We calculated Young's modulus, formation energy and bulk modulus for 12 crystals of space group P1. The method was PET-MAD-S 1.6, and the program was UPET 0.3.1. The mean atomic mass column is derived from the formula alone.

\begin{tabular}{lrrrr}
\hline
crystal & mean atomic mass (u) & Young's modulus (GPa) & formation energy (eV/atom) & bulk modulus (GPa) \\
\hline
CdHg4Te4Se & 150.4 & 33.15 & -0.2970 & 40 \\
Al3Ga5P4N4 & 38.1 & 181.47 & -0.5855 & 120 \\
ZrZnCu2Se3S & 69.1 & 47.01 & -0.8154 & 67 \\
Li2ZnGeTe2Se2 & 70.6 & 39.02 & -0.7752 & 32 \\
Si10Ge5C & 41.0 & 142.77 & 0.1045 & 90 \\
Al2Ga4As3P3 & 54.2 & 109.00 & -0.5347 & 72 \\
Cd4HgTe4Se & 124.0 & 34.84 & -0.5314 & 39 \\
AlGaB2N4 & 21.8 & 269.45 & -0.9693 & 209 \\
Mg4SiGe2SnN8 & 31.3 & 221.50 & -0.8410 & 152 \\
AlTlCu2SeS3 & 66.7 & 71.28 & -0.6271 & 70 \\
In4Se5S & 88.6 & 34.06 & -0.6987 & 25 \\
Nb4AsP3 & 67.4 & 242.65 & -1.0250 & 166 \\
\hline
\end{tabular}

Where the Young's modulus is higher, the bulk modulus is usually higher too. Li2ZnGeTe2Se2 and CdHg4Te4Se go against the tendency. The Young's modulus is higher for Li2ZnGeTe2Se2, at 39.02 GPa against 33.15 GPa. Its bulk modulus is still lower, at 32 GPa against 40 GPa. The highest Young's modulus belongs to AlGaB2N4. The lowest belongs to CdHg4Te4Se. For the 6 crystals that contain selenium, the mean Young's modulus is 43.23 GPa. For the rest it is 194.47 GPa.